### Volume per atom, Poisson's ratio and Debye temperature of crystals of the Cu3Au type

Calculated with CHGNet 0.3.0 in the chgnet package: volume per atom, Poisson's ratio and Debye temperature of 13 crystals of the Cu3Au type.

| crystal | volume per atom (Å³) | Poisson's ratio | elastic Debye temperature (K) |
|---|---|---|---|
| Pt3Sn | 16.76 | 0.4716 | 116.5 |
| Au3Pd | 17.38 | 0.4543 | 119.0 |
| LuIn3 | 24.46 | 0.4536 | 92.5 |
| GdIn3 | 25.53 | 0.4428 | 105.3 |
| Cd3Pd | 19.28 | 0.4363 | 136.9 |
| MnPt3 | 15.23 | 0.4315 | 152.8 |
| NbIr3 | 15.23 | 0.4231 | 207.8 |
| Ni3Ge | 11.36 | 0.4137 | 288.7 |
| Mg3Cd | 22.04 | 0.4038 | 173.5 |
| NbRh3 | 14.93 | 0.4022 | 288.7 |
| NbCo3 | 12.18 | 0.3677 | 376.7 |
| TmMg3 | 24.85 | 0.3558 | 200.3 |
| FeNi3 | 10.92 | 0.3487 | 321.1 |

- As a rule, where the Poisson's ratio is higher, the Debye temperature is lower.
- Ni3Ge and TmMg3 go against this. Ni3Ge has the higher Poisson's ratio (0.4137 against 0.3558), yet its Debye temperature is higher: 288.7 K against 200.3 K.
- The same break shows for Pt3Sn against LuIn3. With the higher Poisson's ratio, 0.4716 against 0.4536, Pt3Sn still has a Debye temperature that is higher, 116.5 K against 92.5 K.
- Mean Debye temperature: 291.1 K for the 3 crystals that contain niobium, 170.7 K for the others.